Table of refractive index and minimum direct gap for crystals of 5 elements

The table lists refractive index and minimum direct gap for 8 crystals of 5 elements, calculated with r2SCAN in the unnamed plane-wave code.

| crystal | structure | long-wavelength refractive index | minimum direct gap (eV) |
|---|---|---|---|
| RbBe2BO3F2 | R32 | 1.470 | 6.77 |
| CsBe2BO3F2 | R32 | 1.496 | 6.69 |
| CaMg2ZnCd2O6 | Cm | 1.942 | 1.78 |
| Ca3LiMgB3N6 | R-3m | 2.040 | 3.22 |
| BaSrCu2S2F2 | P4mm | 2.238 | 2.02 |
| CaMg2ZnCd2Se6 | Cm | 2.257 | 2.04 |
| MgCu2SiSe3S | Cm | 2.624 | 1.46 |
| AlGaIn2AsP3 | Pmm2 | 3.060 | 1.47 |

The refractive index and the minimum direct gap tend to move in opposite directions: a higher refractive index usually comes with a smaller minimum direct gap. CaMg2ZnCd2Se6 and CaMg2ZnCd2O6 go against this. The refractive index is 2.257 for CaMg2ZnCd2Se6 and 1.942 for CaMg2ZnCd2O6, while the minimum direct gap is 2.04 eV for CaMg2ZnCd2Se6 and 1.78 eV for CaMg2ZnCd2O6, so CaMg2ZnCd2Se6 has the larger minimum direct gap despite its higher refractive index.

The largest minimum direct gap in the table belongs to RbBe2BO3F2, at 6.77 eV. At the other end is MgCu2SiSe3S, with 1.46 eV. A mean minimum direct gap of 5.56 eV holds for the 3 crystals that contain boron, compared with 1.75 eV for the others.